### Table of substitution energy and density of states near the Fermi level: bismuth-doped crystals

For this sheet I ran rev-vdW-DF2 calculations in CP2K on 9 bismuth-doped crystals. The table gives the resulting substitution energy and density of states near the Fermi level.

| crystal | crystal structure | defect | substitution energy (eV) | DOS within 0.4 eV of the Fermi level (states/eV per atom) |
|---|---|---|---|---|
| TiPtSe2S2 | P-3m1 | Bi-doped, cell of 24 atoms | 2.021 | 0.365 |
| HfSnTe2S2 | P3m1 | Bi-doped, −0.5% biaxial strain in the (0001) plane, cell of 24 atoms | 0.298 | 0.350 |
| TiMoTe2Se2 | P3m1 | Bi-doped, cell of 24 atoms | 1.081 | 0.456 |
| TiSn2Se5S | Cm | Bi-doped, cell of 27 atoms | 0.321 | 0.320 |
| ZrCo2Si2 | I4/mmm | Bi-doped, cell of 25 atoms | 4.937 | 0.607 |
| HfTiSe4 | P-3m1 | Bi-doped, cell of 24 atoms | 4.551 | 0.389 |
| NbWTe4 | P-6m2 | Bi-doped, cell of 24 atoms | 1.321 | 0.458 |
| ZrMoTe2Se2 | P3m1 | Bi-doped, cell of 24 atoms | 2.503 | 0.478 |
| Pt5Se7S3 | P3m1 | Bi-doped, cell of 45 atoms | 0.675 | 0.262 |

In most cases, the crystal with the higher density of states near the Fermi level also has the higher substitution energy. Not every pair follows this. For Bi-doped HfSnTe2S2 the density of states near the Fermi level is 0.350 states/eV per atom and for Bi-doped Pt5Se7S3 it is 0.262 states/eV per atom, so Bi-doped HfSnTe2S2 has the higher density of states near the Fermi level, yet the substitution energy of Bi-doped HfSnTe2S2, 0.298 eV, is lower than that of Bi-doped Pt5Se7S3, 0.675 eV. The same happens for Bi-doped TiMoTe2Se2 and Bi-doped TiPtSe2S2. Of the two, Bi-doped TiMoTe2Se2 has the higher density of states near the Fermi level (0.456 states/eV per atom, compared with 0.365 states/eV per atom for Bi-doped TiPtSe2S2), and still its substitution energy, 1.081 eV, is lower than the 2.021 eV I get for Bi-doped TiPtSe2S2. The substitution energy is highest for Bi-doped ZrCo2Si2, with 4.937 eV, and lowest for Bi-doped HfSnTe2S2, with 0.298 eV.